### Calculated density of states near the Fermi level and lattice parameter b of crystals of space group Cm that contain nitrogen

Here we look at 12 crystals of space group Cm that contain nitrogen. Their density of states near the Fermi level and lattice parameter b were calculated with PBEsol, using SIESTA, and are collected in the table.

| crystal | DOS within 0.2 eV of the Fermi level (states/eV per atom) | b (Å) |
|---|---|---|
| Ta2V3CN4 | 0.456 | 2.848 |
| Ta2W3CN4 | 0.347 | 2.898 |
| Ti3Ta2CN4 | 0.596 | 2.924 |
| Ta2Nb3CN4 | 0.323 | 2.955 |
| AlGa3Sb2N2 | 0.212 | 3.105 |
| Zr2HfMoC2N2 | 0.511 | 3.154 |
| AlGaIn2AsN3 | 0.114 | 3.421 |
| AlGa3AsPN2 | 0.025 | 3.547 |
| AlGaAsN | 0.153 | 3.552 |
| AlGa3InAs4N | 0.044 | 3.879 |
| Ga3SbAsPN2 | 0.129 | 3.900 |
| In4Sb3N | 0.200 | 4.330 |

The highest density of states near the Fermi level in the table is that of Ti3Ta2CN4, at 0.596 states/eV per atom. At the other end stands AlGa3AsPN2, with 0.025 states/eV per atom. Crystals with a higher density of states near the Fermi level mostly have a smaller lattice parameter b. Check In4Sb3N and AlGa3AsPN2 for yourself. In4Sb3N has the higher density of states near the Fermi level (0.200 states/eV per atom, against 0.025 states/eV per atom for AlGa3AsPN2), yet its lattice parameter b (4.330 Å) is larger than that of AlGa3AsPN2 (3.547 Å). Of the crystals in the table, 5 contain carbon. Their mean density of states near the Fermi level is 0.447 states/eV per atom, compared with 0.125 states/eV per atom for all the others.